# Results for films that contain sulfur: ionisation energy, minimum direct gap, surface energy and electron affinity

Below are ionisation energy, minimum direct gap, surface energy and electron affinity of 7 films that contain sulfur, all computed with PBE using VASP 6.6.1.

```
crystal            crystal structure    film  ionisation energy (eV)  minimum direct gap (eV)  surface energy (J/m²)  electron affinity (eV)
LaSO(110)                       Cmce  10.9 Å                    3.70                      1.9                    0.8                     1.9
KLuS2(11-20)                    R-3m   4.0 Å                    5.36                      2.9                    0.5                     2.4
Cd5Te2Se2S(11-20)                R3m   6.7 Å                    5.54                      1.4                    0.2                     4.1
LaLuS3(100)                   P2_1/m  13.7 Å                    5.57                      2.2                    0.6                     3.4
CdHg4S5(100)                   I-4m2   6.4 Å                    5.60                      0.9                    0.2                     4.7
CdS(10-10)                  wurtzite  18.1 Å                    5.95                      1.3                    0.3                     4.6
GaInS3(11-20)                    R3c   6.4 Å                    6.26                      1.2                    0.2                     5.1
```

Crystals whose electron affinity is larger tend to have a lower surface energy. Compared with KLuS2(11-20), LaLuS3(100) has a larger electron affinity (3.4 eV, 2.4 eV) and still a higher surface energy (0.6 J/m², 0.5 J/m²). The 3 crystals that contain cadmium have a mean surface energy of 0.2 J/m², the others one of 0.5 J/m².